Given below are mean nearest-neighbour distance and bulk modulus of 14 crystals of space group Fd-3m, as calculated with MACE-MPA-0 using MACE.

| crystal | mean nearest-neighbour distance (Å) | bulk modulus (GPa) |
|---|---|---|
| LiInTe2 | 3.02 | 30.5 |
| CsAlS2 | 2.73 | 38.4 |
| In3Te4 | 2.92 | 39.4 |
| SnS2 | 2.59 | 41.6 |
| Pb2SeS | 3.04 | 46.4 |
| Al3Te4 | 2.73 | 50.7 |
| Ta2Ge2O7 | 2.07 | 147.2 |
| Sn2Sb2O7 | 2.14 | 149.4 |
| Hg2Ir2O7 | 2.05 | 160.0 |
| Lu2Zr2O7 | 2.14 | 166.0 |
| Lu2Hf2O7 | 2.12 | 193.4 |
| Lu2Ti2O7 | 2.02 | 197.3 |
| TiNbN2 | 2.14 | 288.5 |
| TaNbC2 | 2.24 | 360.6 |

- Where the bulk modulus is higher, the mean nearest-neighbour distance is usually smaller.
- The trend is not followed by TaNbC2 and Ta2Ge2O7. The bulk modulus of TaNbC2 is higher (360.6 GPa, against 147.2 GPa for Ta2Ge2O7), while the mean nearest-neighbour distance of TaNbC2, at 2.24 Å, is larger than the 2.07 Å of Ta2Ge2O7.
- The highest bulk modulus is found for TaNbC2 (360.6 GPa), the lowest for LiInTe2 (30.5 GPa).